## Data for crystals of space group Amm2: maximum zone-centre phonon frequency without LO shift, lattice parameter b, isotopically pure lattice thermal conductivity at 300 K and lattice parameter c

Listed below are 14 crystals of space group Amm2 with their maximum zone-centre phonon frequency without LO shift, lattice parameter b, isotopically pure lattice thermal conductivity at 300 K and lattice parameter c. All values were computed with PBEsol using the unnamed plane-wave code.

| crystal | max. phonon at Γ, no LO shift (cm⁻¹) | b (Å) | lattice thermal conductivity at 300 K, single isotopes (W/(m K)) | c (Å) |
|---|---|---|---|---|
| Si7Ge | 500 | 7.72 | 61.75 | 10.917 |
| Al3InP4 | 431 | 7.88 | 31.34 | 11.131 |
| Si7Sn | 486 | 7.88 | 40.52 | 11.157 |
| Al2Ga2SbP3 | 413 | 7.96 | 22.56 | 11.248 |
| Ga3AlAs4 | 362 | 8.01 | 29.23 | 11.318 |
| Ga4SbAs3 | 257 | 8.19 | 20.85 | 11.541 |
| Al3InAs4 | 362 | 8.17 | 22.74 | 11.541 |
| AlGa2InAs4 | 348 | 8.15 | 18.74 | 11.565 |
| Al2In2As3P | 386 | 8.22 | 17.25 | 11.641 |
| Al4Sb3As | 348 | 8.54 | 30.01 | 12.077 |
| AlGa3Sb4 | 320 | 8.66 | 28.15 | 12.233 |
| In4SbAs3 | 211 | 8.78 | 10.95 | 12.381 |
| Al3InSb4 | 321 | 8.83 | 16.07 | 12.481 |
| In4Sb3As | 193 | 9.07 | 9.00 | 12.827 |

The isotopically pure lattice thermal conductivity at 300 K is highest for Si7Ge and lowest for In4Sb3As, at 61.75 W/(m K) and 9.00 W/(m K) respectively. A larger lattice parameter c mostly goes with a lower isotopically pure lattice thermal conductivity at 300 K in these crystals. The trend does not hold for Al4Sb3As relative to Al2Ga2SbP3: lattice parameter c 12.077 Å against 11.248 Å, isotopically pure lattice thermal conductivity at 300 K 30.01 W/(m K) against 22.56 W/(m K). The crystal with the larger lattice parameter c thus has the higher isotopically pure lattice thermal conductivity at 300 K. The isotopically pure lattice thermal conductivity at 300 K decreases steadily down the group: Al3InP4 31.34 W/(m K), Al3InAs4 22.74 W/(m K), Al3InSb4 16.07 W/(m K). The 7 crystals that contain indium have a mean isotopically pure lattice thermal conductivity at 300 K of 18.01 W/(m K), the remaining ones 33.30 W/(m K).